We report the maximum atomic spin moment and gap between filled and empty levels of 9 point defects in crystals that contain oxygen, calculated at the r2SCAN level with the unnamed code. The geometries used here come from earlier relaxations with PBE.

```
crystal       crystal structure                                                              defect  max. spin moment of an atom (μB)  gap between filled and empty levels (eV)
BaTiO3                     Cmm2  N-doped, +2.4% biaxial strain in the (110) plane, cell of 30 atoms                             0.625                                      1.37
TiCoO3                      R-3                                          Sn-doped, cell of 40 atoms                             2.545                                      1.07
YTaO4                      P2/c                                          Cl-doped, cell of 24 atoms                             0.211                                      0.84
Sc2O3                      C2/m                          Sc vacancy (site 1 of 3), cell of 29 atoms                             0.727                                      0.45
LaYTa2O8                     C2                                          Zr-doped, cell of 48 atoms                             0.344                                      0.22
La4Ti5Te3O24                 P1                          Ti vacancy (site 1 of 5), cell of 35 atoms                             0.722                                      0.03
Mg3Zn2O5                   R-3m                                           N-doped, cell of 40 atoms                             0.495                                      0.00
TiMn2SnO6                    R3                                          In-doped, cell of 40 atoms                             4.157                                      0.00
Mg2TiO4                  spinel                                        Mg vacancy, cell of 27 atoms                             0.327                                      0.00
```

The maximum atomic spin moment does not follow the gap between filled and empty levels in any obvious way here.